# Computed elastic constant C12 and minimum optical phonon frequency in crystals of space group R-3m that contain oxygen

The following 11 crystals of space group R-3m that contain oxygen are listed with their elastic constant C12 and minimum optical phonon frequency, as calculated with PET-OMAD-S in the program UPET.

\begin{tabular}{lrr}
\hline
crystal & C12 (GPa) & min. optical phonon at Γ (cm⁻¹) \\
\hline
PdIrO2 & 132 & 123 \\
GaCuO2 & 88 & 121 \\
NaCoO2 & 96 & 196 \\
GaAgO2 & 85 & 80 \\
Ba2CuBrO2 & 38 & 41 \\
LiRhO2 & 117 & 166 \\
RbTlO2 & 76 & 71 \\
InCuO2 & 80 & 118 \\
BaHgO2 & 30 & 76 \\
GaInO2 & 86 & 62 \\
GaAuO2 & 96 & 100 \\
\hline
\end{tabular}

The elastic constant C12 generally follows the minimum optical phonon frequency. A higher minimum optical phonon frequency usually comes with a higher elastic constant C12, though not in every case. The trend does not hold everywhere. Compared with PdIrO2, NaCoO2 has a higher minimum optical phonon frequency (196 cm⁻¹ against 123 cm⁻¹), but its elastic constant C12 is lower (96 GPa against 132 GPa).